The table below lists the ionisation energy, electron affinity, surface energy and band gap of 13 films with (100) faces, as calculated with PBE in GPAW.

| crystal | crystal structure | film | ionisation energy (eV) | electron affinity (eV) | surface energy (J/m²) | band gap (eV) |
|---|---|---|---|---|---|---|
| Mg3Br4F2(100) | I4/mmm | 7.8 Å | 7.3 | 3.5 | 0.069 | 3.9 |
| HfSiO4(100) | I-4m2 | 7.5 Å | 6.0 | 2.8 | 0.713 | 3.2 |
| MgSiO3(100) | C2/m | 10.4 Å | 6.5 | 3.4 | 0.905 | 3.1 |
| Cs2SnCl6(100) | Fm-3m | 7.6 Å | 7.2 | 4.3 | 0.078 | 2.9 |
| ZrTiO4(100) | C2/m | 10.4 Å | 6.1 | 3.7 | 0.806 | 2.4 |
| TiO2(100) | rutile | 7.0 Å | 7.8 | 5.7 | 0.726 | 2.1 |
| Cd3Br4F2(100) | I4/mmm | 12.2 Å | 7.0 | 5.2 | 0.097 | 1.8 |
| Cd2SnF6(100) | I4/mmm | 5.9 Å | 5.8 | 4.1 | 0.344 | 1.7 |
| Al4InSb5(100) | Imm2 | 4.5 Å | 5.1 | 3.7 | 0.419 | 1.4 |
| Al2AsP(100) | P-4m2 | 9.9 Å | 5.4 | 4.6 | 0.798 | 0.8 |
| Al3Ga2InSb6(100) | C2 | 20.0 Å | 4.7 | 4.1 | 0.537 | 0.6 |
| Hg5Te3Se2(100) | C2 | 15.4 Å | 5.5 | 5.0 | 0.225 | 0.5 |
| SiGe2Pb(100) | Pmn2_1 | 8.4 Å | 4.6 | 4.4 | 0.668 | 0.2 |

Among the crystals in the table, Mg3Br4F2(100) has the largest band gap, at 3.9 eV, while SiGe2Pb(100) has the smallest, at 0.2 eV. A higher ionisation energy is usually accompanied by a larger band gap in this table.

Not every crystal fits. TiO2(100) has a higher ionisation energy than HfSiO4(100) (7.8 eV against 6.0 eV), but a smaller band gap (2.1 eV against 3.2 eV). Cd3Br4F2(100) and ZrTiO4(100) also run against the tendency: the ionisation energy is higher for Cd3Br4F2(100), at 7.0 eV compared with 6.1 eV, while the band gap of Cd3Br4F2(100), 1.8 eV, is smaller than that of ZrTiO4(100), 2.4 eV. A mean band gap of 0.9 eV is found for the 3 entries that contain aluminium, against 2.2 eV for the rest of the table.